Mean nearest-neighbour distance and maximum atomic spin moment in a set of crystals of the CsCl type

Below you'll find mean nearest-neighbour distance and maximum atomic spin moment of 9 crystals of the CsCl type, as calculated with RPBE in GPAW. Unlike the other columns, the mean atomic mass follows from the formula alone.

| crystal | mean nearest-neighbour distance (Å) | mean atomic mass (u) | max. spin moment of an atom (μB) |
|---|---|---|---|
| RuMo | 2.7058 | 99 | 0.409 |
| AlFe | 2.5153 | 41 | 0.770 |
| MnAl | 2.6258 | 41 | 2.616 |
| FeCo | 2.4919 | 57 | 2.848 |
| FeNi | 2.4988 | 57 | 2.855 |
| FePt | 2.6735 | 125 | 3.054 |
| MnZn | 2.6553 | 60 | 3.415 |
| MnHg | 2.9058 | 128 | 3.814 |
| MnAu | 2.8088 | 126 | 3.892 |

Of all entries, MnHg shows the largest mean nearest-neighbour distance, 2.9058 Å, and FeCo the smallest, 2.4919 Å. There is a tendency for mean atomic mass and mean nearest-neighbour distance to rise together: where the mean atomic mass is higher, the mean nearest-neighbour distance is usually larger too. Compare FeCo with AlFe: FeCo has the higher mean atomic mass, 57 u against 41 u, while its mean nearest-neighbour distance of 2.4919 Å is smaller than the 2.5153 Å of AlFe.